We calculated the band gap and lattice parameter a of 10 crystals of space group P3m1 that contain phosphorus with rev-vdW-DF2, using CP2K, and list them in the following table. The listed mean atomic mass derives from composition alone, not from the calculations.

\begin{tabular}{lrrr}
\hline
crystal & mean atomic mass (u) & band gap (eV) & a (Å) \\
\hline
In3SbAsP & 95.35 & 0.000 & 4.422 \\
K2Sn2SbP & 78.06 & 0.309 & 4.282 \\
AlInSbP & 73.63 & 0.000 & 4.246 \\
GaIn5As3P3 & 80.13 & 0.000 & 4.232 \\
AlGaInP3 & 50.74 & 0.897 & 3.991 \\
Al5InP6 & 36.30 & 1.381 & 3.930 \\
GaB5As3P3 & 36.79 & 0.000 & 3.377 \\
TaPF & 76.97 & 0.000 & 3.259 \\
AlBPN & 20.69 & 0.000 & 3.064 \\
InBPN & 42.65 & 0.000 & 2.944 \\
\hline
\end{tabular}

The largest lattice parameter a in the table belongs to In3SbAsP (4.422 Å), the smallest lattice parameter a to InBPN (2.944 Å). The mean atomic mass is usually higher where the lattice parameter a is larger. AlGaInP3 runs against this trend: its lattice parameter a is larger than that of TaPF (3.991 Å against 3.259 Å), yet its mean atomic mass is lower (50.74 u against 76.97 u). The 3 crystals that contain boron have a mean lattice parameter a of 3.128 Å, the others one of 4.052 Å. These results do not establish that every crystal listed can be made. Some exist only as computed structures.